# Calculated band gaps of crystals of space group I-42d

Using FLEUR with PBEsol, we calculated the band gaps of 8 crystals of space group I-42d. The results are tabulated here. Before the present calculations, each structure was relaxed with r2SCAN. Mean atomic mass is derived from composition, not from the calculations.

<table>
<tr><th>crystal</th><th>mean atomic mass (u)</th><th>band gap (eV)</th></tr>
<tr><td>InSn3</td><td>118</td><td>0.000</td></tr>
<tr><td>ZnSnSb2</td><td>107</td><td>0.000</td></tr>
<tr><td>InAgSe2</td><td>95</td><td>0.000</td></tr>
<tr><td>ScCuSe2</td><td>67</td><td>1.074</td></tr>
<tr><td>Ga2SiS</td><td>50</td><td>1.310</td></tr>
<tr><td>LiYS2</td><td>40</td><td>2.858</td></tr>
<tr><td>AlCuS2</td><td>39</td><td>1.706</td></tr>
<tr><td>MgGeN2</td><td>31</td><td>2.629</td></tr>
</table>

- Among the 3 crystals that contain sulfur, the mean band gap is 1.958 eV. For all others it is 0.741 eV.
- The data show a tendency for band gap to be smaller where mean atomic mass is higher.
- For LiYS2 and AlCuS2, the trend is reversed: 40 u against 39 u in mean atomic mass, but 2.858 eV against 1.706 eV in band gap, so the band gap of LiYS2 is larger.